## Maximum atomic spin moments of crystals that contain manganese

We calculated the maximum atomic spin moments of 11 crystals that contain manganese with HSEsol. The calculations used VASP. The table gives the results. All geometries had been optimized with PBE before this work. The mean atomic mass comes from the chemical formula, not from the calculations.

```
crystal             max. spin moment of an atom (μB)  mean atomic mass (u)
MnCO3 (R-3c)                                    4.61                 22.99
Mn2TeSe (P3m1)                                  4.55                 79.11
MnS (rock salt)                                 4.53                 43.50
Cs2MnAuCl6 (P-3m1)                              4.48                 73.04
MnZnCd2S4 (Cm)                                  4.48                 59.17
MnCdTe2 (P-3m1)                                 4.47                105.64
MnCd4Te5 (Imm2)                                 4.47                114.26
Mn4S3O3 (R32)                                   4.42                 36.39
MnAl (CsCl type)                                3.50                 40.96
Ba2HfMnO6 (P4/mmm)                              3.10                 60.41
MnS2 (Pnnm)                                     1.38                 39.69
```

The maximum atomic spin moment does not follow the mean atomic mass in any clear way here. MnCO3 has the largest maximum atomic spin moment, 4.61 μB. MnS2 has the smallest maximum atomic spin moment, 1.38 μB.

Whether every crystal here can be made is not settled by these calculations. Some are hypothetical.